### Computed elastic constant C11 and formation energy for crystals that contain lead

This table gives calculated elastic constant C11 and formation energy for 10 crystals that contain lead. The calculations used PBE and were run in the unnamed code.

| crystal | C11 (GPa) | formation energy (eV/atom) |
|---|---|---|
| SiPb3Se (P3m1) | 38 | 0.03 |
| Cd2PbP2 (P-4m2) | 81 | 0.12 |
| SnPb2Se3 (P-3m1) | 82 | -0.52 |
| YScPb (I4/mmm) | 92 | -0.49 |
| Ti6GaPb (P-6m2) | 137 | -0.17 |
| HfTiPb2O6 (P4mm) | 235 | -2.40 |
| HfTi2PbO6 (P4/mmm) | 243 | -2.32 |
| Ba2ZrPbO6 (P4/mmm) | 244 | -2.47 |
| CaSn2PbO6 (P4/mmm) | 276 | -1.68 |
| HfAl2PbO6 (P4/mmm) | 327 | -2.44 |

As a rule, a higher elastic constant C11 comes with a lower formation energy here, with some exceptions. Ti6GaPb and SnPb2Se3 run the other way. The elastic constant C11 of Ti6GaPb, at 137 GPa, is higher than the 82 GPa of SnPb2Se3, yet the formation energy of Ti6GaPb is higher, at -0.17 eV/atom against -0.52 eV/atom. Likewise, CaSn2PbO6 has a higher elastic constant C11 than HfTiPb2O6, at 276 GPa against 235 GPa, and still a higher formation energy, at -1.68 eV/atom against -2.40 eV/atom.